**Calculated volume per atom, formation energy, density and band gap for crystals of space group Cm**

r2SCAN calculations in the unnamed plane-wave code supplied the volume per atom, formation energy, density and band gap of the 19 crystals of space group Cm in the following table.

```
crystal        volume per atom (Å³)  formation energy (eV/atom)  density (g/cm³)  band gap (eV)
ScAlN2                        9.902                       -1.71             4.19          1.214
Ta3Nb4VN8                    10.569                       -1.32            10.58          0.000
Ta3CN2                       10.978                       -1.01            14.69          0.000
Al2Cd3SnO8                   12.249                       -2.03             6.18          1.398
Ta2O5                        12.780                       -3.03             8.20          3.604
Ni3Pd2Ir3Si8                 13.550                       -0.60             9.12          0.000
Ta3NbO10                     13.796                       -3.02             6.84          2.390
CaMg2ZnCd2O6                 14.074                       -2.09             4.67          1.759
HfMoO5                       14.293                       -2.71             5.88          2.078
Zn5Se2S3                     20.779                       -0.93             4.64          2.236
Zn3HgTeS3                    23.122                       -0.63             5.57          0.429
Zn3Ga3Sb2AsS3                23.329                       -0.55             4.86          0.646
Ge2Sn3C                      24.110                        0.44             5.89          0.000
Al2InB3Sb6                   24.537                        0.28             5.25          0.000
SiGeSn                       25.473                        0.08             4.77          0.327
GeSn2TeSe3                   27.293                       -0.24             5.86          0.000
Sc2Ge2Te4Se                  28.460                       -0.83             5.35          0.744
In3Sn                        29.487                        0.03             6.52          0.000
Al2Ga3InSb6                  30.052                       -0.24             5.10          0.389
```

The volume per atom and the formation energy broadly go together: crystals whose volume per atom is larger mostly have a higher formation energy. A departure from this is found for Ta3NbO10 and Ta3Nb4VN8. Although the volume per atom of Ta3NbO10 is larger (13.796 Å³ versus 10.569 Å³), its formation energy is lower (-3.02 eV/atom versus -1.32 eV/atom). A mean volume per atom of 10.483 Å³ is found for the 3 crystals that contain nitrogen, and of 21.087 Å³ for the rest. It should be borne in mind that these calculations say nothing about whether every crystal listed can be synthesised. Some are known only on paper.